**Calculated distance to the site's neighbours and change in volume per atom for point defects in crystals that contain silver**

Below, the table shows the distance to the site's neighbours and change in volume per atom of 7 point defects in crystals that contain silver, as we calculate them with r2SCAN+D3(BJ) in VASP 6.6.1.

<table>
<tr><th>crystal</th><th>crystal structure</th><th>defect</th><th>mean distance to neighbours (Å)</th><th>change in volume (%)</th></tr>
<tr><td>Ag</td><td>hcp</td><td>6.25% In</td><td>2.9108</td><td>1.204</td></tr>
<tr><td>ScAgP2S6</td><td>P-31c</td><td>Hf-doped, cell of 40 atoms</td><td>2.5765</td><td>-0.222</td></tr>
<tr><td>Cu3Ag</td><td>P4/mmm</td><td>16.7% Au, −2% biaxial strain in the (001) plane</td><td>2.6633</td><td>6.187</td></tr>
<tr><td>Ag5Pb2O6</td><td>P-31m</td><td>25% As</td><td>1.8621</td><td>-3.361</td></tr>
<tr><td>AgIO4</td><td>I-42m</td><td>S-doped, cell of 24 atoms</td><td>1.4860</td><td>-5.126</td></tr>
<tr><td>AgNO2</td><td>Imm2</td><td>Cd-doped, cell of 32 atoms</td><td>2.3836</td><td>-1.784</td></tr>
<tr><td>AgBiSCl2</td><td>Cmcm</td><td>Sn-doped, cell of 30 atoms</td><td>3.0023</td><td>-0.864</td></tr>
</table>

Crystals with a larger change in volume per atom tend to have a larger distance to the site's neighbours as well. The trend breaks for Cu3Ag with 16.7% Au and Sn-doped AgBiSCl2. Although the change in volume per atom of Cu3Ag with 16.7% Au is larger (6.187 %, compared with -0.864 % for Sn-doped AgBiSCl2), the distance to the site's neighbours of Cu3Ag with 16.7% Au is smaller (2.6633 Å, compared with 3.0023 Å). If we split the table, the 3 crystals that contain oxygen reach a mean distance to the site's neighbours of 1.9106 Å, and the rest reach 2.7882 Å.